# Table of Debye temperature, estimated Vickers hardness, elastic constant C12 and elastic constant C44 for crystals that contain nitrogen

This table gathers calculated Debye temperature, estimated Vickers hardness, elastic constant C12 and elastic constant C44 for 9 crystals that contain nitrogen. The calculations were done in UPET with PET-OMAD-S.

```
crystal            elastic Debye temperature (K)  estimated Vickers hardness (GPa)  C12 (GPa)  C44 (GPa)
AlIn2As2N (I-4m2)                            310                              5.47      35.59      44.24
Ga2PN (P-4m2)                                480                              9.80      37.71      79.04
In5As2P2N (R3m)                              258                              4.16      45.53      23.93
GaIn3N4 (P-4m2)                              399                              8.68      64.76      80.42
Ga5As2PN2 (R3m)                              353                              6.06      68.40      39.71
In6AsPN4 (P3m1)                              284                              4.81      73.61      30.10
AlB2N3 (P3m1)                               1280                             29.37     161.60     156.82
B5As2PN2 (R3m)                               689                             13.13     177.60     122.69
Si3N4 (P6_3/m)                               885                             16.24     186.83      83.83
```

There is not a single exception: the crystals follow the same sequence in Debye temperature as in estimated Vickers hardness.